## Crystals of space group I-42m that contain sulfur: calculated lattice parameter c, mean nearest-neighbour distance and density

The following values of lattice parameter c, mean nearest-neighbour distance and density for 8 crystals of space group I-42m that contain sulfur are calculated, not measured. The calculations used SevenNet-l3i5+D3(BJ) as implemented in SevenNet. Unlike the other columns, the mean atomic mass is fixed by the formula and was not calculated.

| crystal | c (Å) | mean nearest-neighbour distance (Å) | density (g/cm³) | mean atomic mass (u) |
|---|---|---|---|---|
| Zn2AlAgS4 | 10.6163 | 2.308 | 4.0 | 49.2 |
| Cu2ZnSnS4 | 10.7908 | 2.305 | 4.7 | 54.9 |
| CdCu2SnS4 | 10.8514 | 2.340 | 4.8 | 60.8 |
| ZnAg2SnS4 | 12.1117 | 2.400 | 4.8 | 66.0 |
| ZrHf2TiS8 | 12.6322 | 2.454 | 5.3 | 62.7 |
| Cu2HgSnS4 | 10.9411 | 2.345 | 5.7 | 71.8 |
| Cu10Hg2Sb4S13 | 10.6988 | 2.297 | 5.8 | 66.9 |
| ZnAu2GeS4 | 11.8452 | 2.346 | 6.4 | 82.5 |

As a rule, though not always, a larger lattice parameter c comes with a larger mean nearest-neighbour distance. Compare Cu2ZnSnS4 and Zn2AlAgS4: the lattice parameter c is larger for Cu2ZnSnS4 (10.7908 Å as opposed to 10.6163 Å), yet the mean nearest-neighbour distance of Cu2ZnSnS4 is smaller, at 2.305 Å against 2.308 Å.